For 6 crystals that contain molybdenum, the densities of states near the Fermi level shown below come from calculations with HLE17, run in VASP 6.6.1. The structures themselves come from an earlier relaxation with r2SCAN. Unlike the other columns, the mean atomic mass needs no calculation, since the formula alone fixes it.

\begin{tabular}{lrrr}
\hline
crystal & structure & DOS within 0.2 eV of the Fermi level (states/eV per atom) & mean atomic mass (u) \\
\hline
Ti2VMoSi4 & Pmm2 & 0.667 & 44 \\
Ti2NbMoSi4 & Pmm2 & 0.650 & 50 \\
MoS2 & rutile & 0.723 & 53 \\
MoB & Cmcm & 0.476 & 53 \\
CoMo & CsCl type & 0.801 & 77 \\
MoSe2 & rutile & 0.820 & 85 \\
\hline
\end{tabular}

Where the density of states near the Fermi level is higher, the mean atomic mass is mostly higher too. Not every pair fits. With a density of states near the Fermi level of 0.667 states/eV per atom, Ti2VMoSi4 is ahead of MoB at 0.476 states/eV per atom, but its mean atomic mass of 44 u is lower than the 53 u of MoB.